The table below lists the density of states near the Fermi level and maximum atomic spin moment of 6 crystals of space group P-3m1. All values were calculated with r2SCAN in Quantum ESPRESSO 7.5. These calculations were performed on structures relaxed in advance with PBE.

```
crystal,DOS within 0.2 eV of the Fermi level (states/eV per atom),max. spin moment of an atom (μB)
FePt5,1.049,3.41
Na2CoNiO4,0.786,2.64
Ba2ZrVS6,0.252,0.00
CoRu,0.971,1.97
FeCo5,0.676,2.97
FeNi5,1.160,3.06
```

Among these crystals, Ba2ZrVS6 had the lowest density of states near the Fermi level (0.252 states/eV per atom) and FeNi5 the highest (1.160 states/eV per atom). In most cases, a higher density of states near the Fermi level was accompanied by a larger maximum atomic spin moment.

A comparison of CoRu and FeCo5 gave a contrary result: CoRu had a higher density of states near the Fermi level (0.971 states/eV per atom, against 0.676 states/eV per atom for FeCo5), but its maximum atomic spin moment was smaller (1.97 μB, against 2.97 μB). Among the crystals in the table, 3 contain iron. Their mean density of states near the Fermi level was 0.962 states/eV per atom, while that of the others was 0.670 states/eV per atom.